Crystals of space group C2/m: band gaps

This log entry collects the band gaps of 16 crystals of space group C2/m, calculated at the HSEsol level in the unnamed code. For the structures, a prior PBEsol relaxation was used. Unlike the other columns, the mean atomic mass was not obtained from the calculations. It follows from the formula.

```json
[
  {"crystal": "LuScNi4O8", "band gap (eV)": 0.00, "mean atomic mass (u)": 42},
  {"crystal": "LuScAl4O8", "band gap (eV)": 0.00, "mean atomic mass (u)": 33},
  {"crystal": "LuScFe4O8", "band gap (eV)": 0.00, "mean atomic mass (u)": 41},
  {"crystal": "NbV3O8", "band gap (eV)": 0.00, "mean atomic mass (u)": 31},
  {"crystal": "NbV3S8", "band gap (eV)": 0.00, "mean atomic mass (u)": 42},
  {"crystal": "NbV3Se8", "band gap (eV)": 0.00, "mean atomic mass (u)": 73},
  {"crystal": "Zn2Sn5O7", "band gap (eV)": 0.92, "mean atomic mass (u)": 60},
  {"crystal": "Sc4AlN5", "band gap (eV)": 1.13, "mean atomic mass (u)": 28},
  {"crystal": "Sc3In2N5", "band gap (eV)": 2.50, "mean atomic mass (u)": 43},
  {"crystal": "Na2Ag3Cl5", "band gap (eV)": 3.09, "mean atomic mass (u)": 55},
  {"crystal": "In2Ge2O7", "band gap (eV)": 3.71, "mean atomic mass (u)": 44},
  {"crystal": "Ba2LaNbO6", "band gap (eV)": 4.54, "mean atomic mass (u)": 60},
  {"crystal": "AlGaO3", "band gap (eV)": 5.16, "mean atomic mass (u)": 29},
  {"crystal": "Al2O3", "band gap (eV)": 6.39, "mean atomic mass (u)": 20},
  {"crystal": "Lu2Si2O7", "band gap (eV)": 6.42, "mean atomic mass (u)": 47},
  {"crystal": "Rb5KF6", "band gap (eV)": 7.66, "mean atomic mass (u)": 48}
]
```

Al2O3 and Lu2Si2O7 have nearly the same band gap (6.39 eV and 6.42 eV), but their mean atomic mass differs clearly: 20 u against 47 u. No clear relation between band gap and mean atomic mass shows up in this table. Mean band gap: 0.00 eV for the 3 crystals that contain vanadium, 3.19 eV for all others.